## Energy above the bulk and minimum direct gap across sheets that contain selenium, calculated values

The table below lists the energy above the bulk and minimum direct gap of 8 sheets that contain selenium, which I calculated with rev-vdW-DF2 in Quantum ESPRESSO.

| crystal | form | energy above the bulk (J/m²) | minimum direct gap (eV) |
|---|---|---|---|
| InSe | single layer | 0.371 | 1.85 |
| W3Se2S4 | single layer | 0.367 | 1.81 |
| Ge3SnSe4 | single layer | 0.450 | 1.17 |
| GaSe | 3 layers | 0.251 | 1.14 |
| Ga2InSe3 | 2 layers | 0.263 | 1.11 |
| Sn2SeS | 3 layers | 0.482 | 0.98 |
| As2Se3 | 2 layers | 0.414 | 0.79 |
| AlInTeSe | 2 layers | 0.250 | 0.46 |

I see no clear relation between energy above the bulk and minimum direct gap in this table. GaSe and AlInTeSe have nearly the same energy above the bulk (0.251 J/m² and 0.250 J/m²) but clearly different minimum direct gaps (1.14 eV and 0.46 eV).